**Films that contain nitrogen compared by minimum direct gap and electron affinity**

The table lists the minimum direct gap and electron affinity of 11 films that contain nitrogen, which we calculate with TPSS in VASP. The calculations start from structures relaxed with r2SCAN.

```
crystal        crystal structure    film  minimum direct gap (eV)  electron affinity (eV)
Ge3N4(0001)               P6_3/m   4.6 Å                      0.6                   5.500
InN(10-10)              wurtzite  12.3 Å                      0.2                   4.779
TaNO(001)                 P2_1/c   5.2 Å                      2.0                   4.439
GaAlN2(100)               Pca2_1  13.6 Å                      2.4                   3.309
Sc5InN6(100)                C2/m   9.6 Å                      0.8                   2.681
AlBN2(11-20)                P3m1   5.7 Å                      2.6                   2.479
Hf2N2O(101)               I4/mmm   3.7 Å                      3.5                   1.956
CaLiN(010)                  Pnma   3.6 Å                      0.6                   1.954
ScAlN2(11-20)               P3m1  10.0 Å                      2.3                   1.846
H4BrN(110)                 P-43m   5.6 Å                      4.1                   1.631
CsCSN(100)                  Pnma   4.1 Å                      4.5                   1.392
```

Crystals with a larger minimum direct gap tend to have a smaller electron affinity, although the trend is not strict. The tendency does not hold for GaAlN2(100) and CaLiN(010). With a minimum direct gap of 2.4 eV, GaAlN2(100) exceeds CaLiN(010) (0.6 eV) in this respect, but its electron affinity of 3.309 eV is larger than that of CaLiN(010), which is 1.954 eV. AlBN2(11-20) also departs from the trend. It has the larger minimum direct gap (2.6 eV against 2.3 eV for ScAlN2(11-20)), yet its electron affinity is larger (2.479 eV against 1.846 eV). The largest minimum direct gap belongs to CsCSN(100), with 4.5 eV. At the other end, the minimum direct gap of InN(10-10) is smallest, with 0.2 eV.